Listed below are 12 films with (110) faces together with their surface energy, density of states near the Fermi level and work function, as calculated in VASP 6.6.1 at the PBEsol level.

<table>
<tr><th>crystal</th><th>crystal structure</th><th>film</th><th>surface energy (J/m²)</th><th>DOS within 0.2 eV of the Fermi level (states/eV per atom)</th><th>work function (eV)</th></tr>
<tr><td>Al4Pt(110)</td><td>I4/m</td><td>8.8 Å</td><td>0.76</td><td>0.393</td><td>4.439</td></tr>
<tr><td>LaZn2(110)</td><td>Imma</td><td>9.8 Å</td><td>1.18</td><td>0.767</td><td>3.163</td></tr>
<tr><td>LuInCu2(110)</td><td>Heusler</td><td>9.1 Å</td><td>1.43</td><td>0.507</td><td>3.927</td></tr>
<tr><td>TiGa(110)</td><td>P4/mmm</td><td>9.8 Å</td><td>1.64</td><td>0.826</td><td>4.080</td></tr>
<tr><td>ZrTaCN(110)</td><td>P4/mmm</td><td>9.0 Å</td><td>1.71</td><td>0.410</td><td>2.959</td></tr>
<tr><td>AlCo2Pt(110)</td><td>Pmmm</td><td>6.4 Å</td><td>1.82</td><td>1.286</td><td>4.976</td></tr>
<tr><td>ZrSi2(110)</td><td>Cmcm</td><td>10.7 Å</td><td>2.05</td><td>0.358</td><td>3.167</td></tr>
<tr><td>Ti(110)</td><td>fcc</td><td>8.6 Å</td><td>2.05</td><td>1.515</td><td>3.356</td></tr>
<tr><td>Pt(110)</td><td>fcc</td><td>9.7 Å</td><td>2.28</td><td>1.798</td><td>5.314</td></tr>
<tr><td>V2FeRu(110)</td><td>P4/mmm</td><td>4.1 Å</td><td>2.61</td><td>0.888</td><td>4.637</td></tr>
<tr><td>ZrN(110)</td><td>rock salt</td><td>14.5 Å</td><td>2.88</td><td>0.352</td><td>2.858</td></tr>
<tr><td>WMo6(110)</td><td>C2/m</td><td>12.9 Å</td><td>3.37</td><td>0.777</td><td>4.414</td></tr>
</table>

There is a tendency, rather than a strict rule, for a larger work function to accompany a higher density of states near the Fermi level. Compare Al4Pt(110) with Ti(110). The work function is 4.439 eV for Al4Pt(110) and 3.356 eV for Ti(110), so Al4Pt(110) has the larger work function, but its density of states near the Fermi level is lower: 0.393 states/eV per atom against 1.515 states/eV per atom.